For 10 point defects in crystals that contain cobalt, the table gives the distance to the site's neighbours and density of states near the Fermi level as calculated with PBEsol in the unnamed plane-wave code.

\begin{tabular}{lrrrr}
\hline
crystal & crystal structure & defect & mean distance to neighbours (Å) & DOS within 0.4 eV of the Fermi level (states/eV per atom) \\
\hline
Co2PdSi6 & P-3m1 & Cu-doped, cell of 36 atoms & 2.39 & 0.248 \\
Al3CoNi2 & P-3m1 & 8.33\% Au & 2.59 & 0.570 \\
HfCoNiSi2 & C2/m & Ga-doped, cell of 30 atoms & 2.31 & 0.628 \\
Co3W & P6\_3/mmc & Nb-doped, cell of 24 atoms & 2.54 & 0.843 \\
Fe2Co3Ge & P-3m1 & Cr-doped, cell of 36 atoms & 2.49 & 0.904 \\
Co7Cu3 & Amm2 & 7.14\% Ni & 2.48 & 0.919 \\
Co & hcp & 4.17\% Ge & 2.48 & 1.015 \\
Co2B & I4/mcm & Ni-doped, cell of 24 atoms & 2.44 & 1.042 \\
FeCo5 & Cm & 10\% Ru & 2.50 & 1.337 \\
Co6Ru & C2/m & 4.17\% Al & 2.53 & 1.425 \\
\hline
\end{tabular}

The distance to the site's neighbours ranges from 2.31 Å for Ga-doped HfCoNiSi2 to 2.59 Å for Al3CoNi2 with 8.33% Au. Across the table, the distance to the site's neighbours does not follow the density of states near the Fermi level in any clear way.